**Computed basal-plane Drude plasma energy and lattice parameter a for crystals of space group P4mm that contain rhodium**

I've put the basal-plane Drude plasma energy and lattice parameter a of 10 crystals of space group P4mm that contain rhodium into the table below. The figures come from PBEsol calculations run in VASP 6.6.1.

| crystal | basal-plane Drude plasma energy (eV) | a (Å) |
|---|---|---|
| Al3AgPtRh | 5.78 | 3.05 |
| Al3NiPtRh | 5.43 | 2.93 |
| Al3CuPtRh | 5.37 | 3.02 |
| Al3NiRhIr | 4.90 | 2.96 |
| Al3CoNiRh | 4.84 | 2.91 |
| TaAlRhRu | 4.84 | 2.99 |
| Al3NiRhRu | 4.62 | 2.97 |
| Al3PtRhRu | 4.56 | 3.03 |
| TiAlCoRh | 3.69 | 3.00 |
| TaAl3Rh2 | 2.73 | 2.99 |

Comparing lattice parameter a with basal-plane Drude plasma energy across these crystals, I find no recognisable pattern. The mean lattice parameter a is 2.94 Å for the 4 crystals that contain nickel and 3.01 Å for all the others. Of all the crystals here, Al3AgPtRh has the largest lattice parameter a (3.05 Å) and Al3CoNiRh the smallest (2.91 Å). It is worth keeping in mind that some of these crystals exist only on paper, and calculations of this sort don't reveal which can be made.